Calculated c-axis product of resistivity and mean free path and maximum zone-centre phonon frequency without LO shift of crystals of space group P4/mmm that contain molybdenum

Below we give the c-axis product of resistivity and mean free path and maximum zone-centre phonon frequency without LO shift for 6 crystals of space group P4/mmm that contain molybdenum, as calculated with PBE in VASP.

| crystal | c-axis product of resistivity and mean free path (×10⁻¹⁶ Ω m²) | max. phonon at Γ, no LO shift (cm⁻¹) |
|---|---|---|
| NiMo | 7.54 | 233.62 |
| TiAl2Mo | 10.15 | 311.31 |
| AlCo2Mo | 14.58 | 342.77 |
| NbMo | 5.76 | 246.93 |
| AlCuMo2 | 12.82 | 330.49 |
| TiTaMo2 | 5.14 | 271.78 |

The c-axis product of resistivity and mean free path and the maximum zone-centre phonon frequency without LO shift follow a common trend: where the c-axis product of resistivity and mean free path is larger, the maximum zone-centre phonon frequency without LO shift is usually higher too. The trend does not hold for NiMo and TiTaMo2. Although the c-axis product of resistivity and mean free path of NiMo is larger (7.54 ×10⁻¹⁶ Ω m² against 5.14 ×10⁻¹⁶ Ω m²), its maximum zone-centre phonon frequency without LO shift is lower (233.62 cm⁻¹ against 271.78 cm⁻¹).